Below are 6 crystals that contain fluorine with their net spin moment per atom, degree of spin polarisation near the Fermi level and volume per atom. The values come from calculations with rev-vdW-DF2, run in VASP.

```
crystal  structure  net moment per atom (μB)  degree of spin polarisation (%)  volume per atom (Å³)
Co2NF          R3m                     0.473                              1.7                  11.0
CuF         I4/mmm                     0.033                             25.3                  11.9
MnSiF6      P4/mmm                     0.581                             34.0                  14.6
VMoP2F2      P-6m2                     0.109                             36.3                  14.1
MoBiF        P-6m2                     0.350                             48.8                  19.5
NiSiF6      P4/mmm                     0.151                             69.4                  14.7
```

The volume per atom is largest for MoBiF (19.5 Å³) and smallest for Co2NF (11.0 Å³). A higher degree of spin polarisation near the Fermi level goes with a larger volume per atom in most cases here. This does not hold for VMoP2F2 and MnSiF6. VMoP2F2 has the higher degree of spin polarisation near the Fermi level of the two, 36.3 % against 34.0 %. Its volume per atom of 14.1 Å³ is smaller than the 14.6 Å³ of MnSiF6.